## A table of crystals of three elements with their Young's modulus, transverse speed of sound and elastic constant C12

Below are 18 crystals of three elements. Their Young's modulus, transverse speed of sound and elastic constant C12 come from PBE calculations carried out in VASP.

```
crystal                Young's modulus (GPa)  transverse speed of sound (km/s)  C12 (GPa)
Cs2PbCl6 (Fm-3m)                        10.5                             1.065          6
Cs2SnCl6 (Fm-3m)                        11.5                             1.185          6
NaAuHg (P-6m2)                          25.7                             0.970         53
K2ClF (P4/mmm)                          28.8                             2.379         17
KInSn (half-Heusler)                    29.1                             1.627         10
K5Sr2P3 (I4/mmm)                        29.2                             2.282         18
Ba3CdF8 (Pm-3m)                         34.0                             1.545         42
MgCdTe2 (R3m)                           34.3                             1.670         27
NaLiCl2 (P4/mmm)                        41.6                             2.854         17
BaCu2Se2 (I4/mmm)                       53.2                             1.759         19
Pd2SiGe (P4/mmm)                        62.6                             1.600        119
YInN2 (P3m1)                           102.4                             2.606         94
Al5AsP4 (R3m)                          114.8                             4.194         49
Al2PN (R-3m)                           119.4                             3.588        126
Mg3SeO2 (P-3m1)                        120.5                             3.445         89
Sc3PbB (Pm-3m)                         155.1                             3.406         27
ScNiSb (half-Heusler)                  163.0                             3.176         58
MoSiC2 (P-4m2)                         181.4                             3.599        105
```

The highest Young's modulus belongs to MoSiC2, at 181.4 GPa. The lowest belongs to Cs2PbCl6, at 10.5 GPa. Comparing any two crystals, the one with the higher Young's modulus usually has the higher transverse speed of sound too. Pd2SiGe and K2ClF go against this tendency: Pd2SiGe has the higher Young's modulus (62.6 GPa against 28.8 GPa), yet its transverse speed of sound, 1.600 km/s, is lower than that of K2ClF, 2.379 km/s. A second case of this kind involves ScNiSb and Al5AsP4. Here ScNiSb has the higher Young's modulus (163.0 GPa versus 114.8 GPa), and still the transverse speed of sound of ScNiSb, 3.176 km/s, is lower than that of Al5AsP4, 4.194 km/s. Averaged over the 4 crystals that contain chlorine, the Young's modulus is 23.1 GPa. For the remaining crystals the mean is 87.5 GPa.